## Table of lattice parameter b and lattice parameter a: crystals of space group Pnnm that contain nitrogen

This table collects 7 crystals of space group Pnnm that contain nitrogen. Their lattice parameter b and lattice parameter a were calculated with the unnamed plane-wave code at the r2SCAN level. Unlike the other columns, the mean atomic mass is worked out from the formula alone.

```
crystal  mean atomic mass (u)   b (Å)   a (Å)
TiMoN2                  42.96  5.5538  4.9232
CN                      13.01  5.2923  3.9333
HfMoN2                  75.61  5.7507  5.0719
Hf2CN                   95.75  5.5144  5.4977
SiN                     21.05  7.2097  4.7944
VMoN2                   43.73  5.4787  4.8513
NbMoN2                  54.22  5.7480  4.9570
```

There is a general trend in the table for the mean atomic mass to be higher where the lattice parameter a is larger. One exception is TiMoN2. Its lattice parameter a is larger than that of VMoN2 (4.9232 Å against 4.8513 Å), yet its mean atomic mass is lower (42.96 u against 43.73 u). If you sort by lattice parameter a, Hf2CN comes out on top with 5.4977 Å, while CN sits at the bottom with 3.9333 Å.